Calculated volume per atom, density of states near the Fermi level and density of crystals of four elements

All values in the table are calculated. They cover the volume per atom, density of states near the Fermi level and density of 13 crystals of four elements and come from vdW-DF-C09 runs in SIESTA 5.4.2.

```
crystal     structure  volume per atom (Å³)  DOS within 0.2 eV of the Fermi level (states/eV per atom)  density (g/cm³)
SrFeCO2        P4/mmm                 11.53                                                        0.4             5.40
LuYGa2In4        Pmm2                 22.04                                                        0.4             8.12
InBSbN           P3m1                 17.53                                                        0.1             6.19
CaAlCuSb2        P3m1                 25.60                                                        0.1             4.85
ReSnSe2S2        P3m1                 21.11                                                        0.5             6.91
LaScTi2O6          Cm                 11.92                                                        0.4             5.23
AlGa3SbN3        P3m1                 15.17                                                        0.2             5.47
Si2Ge2SnC        P3m1                 18.34                                                        0.3             5.01
KNb2BiO6        I-42m                 12.96                                                        0.3             6.79
Al4CoNi2Cu       Pmmm                 12.09                                                        0.5             5.97
ZrHfNbN3         Imm2                 11.35                                                        0.3             9.86
BSbAsP            R3m                 18.64                                                        0.2             5.31
TaWTe3S          P3m1                 23.50                                                        0.7             9.18
```

The volume per atom ranges from 11.35 Å³ for ZrHfNbN3 to 25.60 Å³ for CaAlCuSb2. We see no obvious link between volume per atom and density in this set. Dividing the mean atomic mass (in u) by the volume per atom (in Å³) and multiplying by 1.6605 gives the density in g/cm³. For SrFeCO2 and ZrHfNbN3 the volume per atom is almost equal (11.53 Å³, 11.35 Å³), whereas the density is 5.40 g/cm³ for one and 9.86 g/cm³ for the other.